## Table of band gap and mean nearest-neighbour distance for sheets that contain gallium

This table covers 12 sheets that contain gallium. For each crystal it gives band gap and mean nearest-neighbour distance. The values come from r2SCAN calculations run in GPAW.

```
crystal       band gap (eV)  mean nearest-neighbour distance (Å)
Al2Ga2TeSeS2            1.8                                2.412
Ga3P2N                  1.5                                2.001
GaAs                    0.6                                2.337
V3Ga2InGe3C3            0.0                                2.260
Ga3Sb2N                 0.0                                2.100
GaP                     1.8                                2.257
Ga6TeSe3S2              2.6                                2.429
Ga3As2N                 0.7                                2.028
Ga2Te2Se                0.0                                2.715
Ga3TeSe2                2.0                                2.472
GaGe2SbS5               0.6                                2.592
Ga6TeSe5                2.3                                2.458
```

The mean nearest-neighbour distance ranges from 2.001 Å for Ga3P2N to 2.715 Å for Ga2Te2Se. The mean nearest-neighbour distance does not follow the band gap in any clear way here.